# Table of outward shift of the neighbours and maximum shift of a host atom for nitrogen vacancies

The table below lists the outward shift of the neighbours and maximum shift of a host atom of 8 nitrogen vacancies, as calculated with CHGNet 0.3.0 in the chgnet package.

| crystal | crystal structure | defect | mean outward shift of neighbours (Å) | max. shift of a host atom (Å) |
|---|---|---|---|---|
| Ge3N4 | P6_3/m | N vacancy (site 1 of 2), cell of 27 atoms | 0.132 | 0.132 |
| Al3GaIn2N6 | Cm | N vacancy (next to 3 Al and 1 Ga), cell of 35 atoms | 0.269 | 0.307 |
| Si3Ge3N8 | P-6 | N vacancy (next to 3 Ge), cell of 27 atoms | 0.052 | 0.053 |
| YSc5N6 | P2/m | N vacancy (site 1 of 4), cell of 23 atoms | 0.087 | 0.110 |
| Al3InN4 | P-43m | N vacancy, cell of 31 atoms | 0.198 | 0.273 |
| Al5In3N8 | Pm | N vacancy (site 6 of 8), cell of 31 atoms | 0.177 | 0.359 |
| GaAlN2 | C222 | N vacancy, −0.5% biaxial strain in the (110) plane, cell of 31 atoms | 0.158 | 0.170 |
| Si5GeN8 | Pm | N vacancy (site 2 of 8), cell of 27 atoms | −0.034 | 0.234 |

In general, a larger outward shift of the neighbours goes together with a larger maximum shift of a host atom. Not every pair follows this pattern. For the N vacancy in Ge3N4 the outward shift of the neighbours is 0.132 Å and for the N vacancy in Si5GeN8 it is −0.034 Å, so the N vacancy in Ge3N4 has the larger outward shift of the neighbours, yet the maximum shift of a host atom of the N vacancy in Ge3N4, 0.132 Å, is smaller than the 0.234 Å of the N vacancy in Si5GeN8.